The table lists density of states near the Fermi level, mean nearest-neighbour distance, work function and surface energy for 6 films that contain titanium. I calculated every value with r2SCAN+SOC, running the unnamed code.

| crystal | crystal structure | film | DOS within 0.2 eV of the Fermi level (states/eV per atom) | mean nearest-neighbour distance (Å) | work function (eV) | surface energy (J/m²) |
|---|---|---|---|---|---|---|
| Ti3Sn(10-11) | P6_3/mmc | 10.3 Å | 1.20 | 2.76 | 3.49 | 2.0 |
| TiMo(010) | Cmmm | 7.0 Å | 1.16 | 2.66 | 4.76 | 2.4 |
| TiMo8(100) | I4/mmm | 9.4 Å | 0.75 | 2.61 | 4.10 | 3.6 |
| HfTi4N4(001) | I4/m | 6.3 Å | 0.37 | 2.06 | 2.59 | 1.6 |
| TiRu2Si(110) | Heusler | 14.7 Å | 0.28 | 2.55 | 4.34 | 2.7 |
| Hf2TiCN2(001) | I4/mmm | 13.7 Å | 0.28 | 2.18 | 2.25 | 1.2 |

There is a tendency for a larger mean nearest-neighbour distance to come with a higher density of states near the Fermi level. TiRu2Si(110) doesn't follow this. Its mean nearest-neighbour distance is larger than that of HfTi4N4(001) (2.55 Å against 2.06 Å), yet its density of states near the Fermi level, 0.28 states/eV per atom, is lower than the 0.37 states/eV per atom of HfTi4N4(001).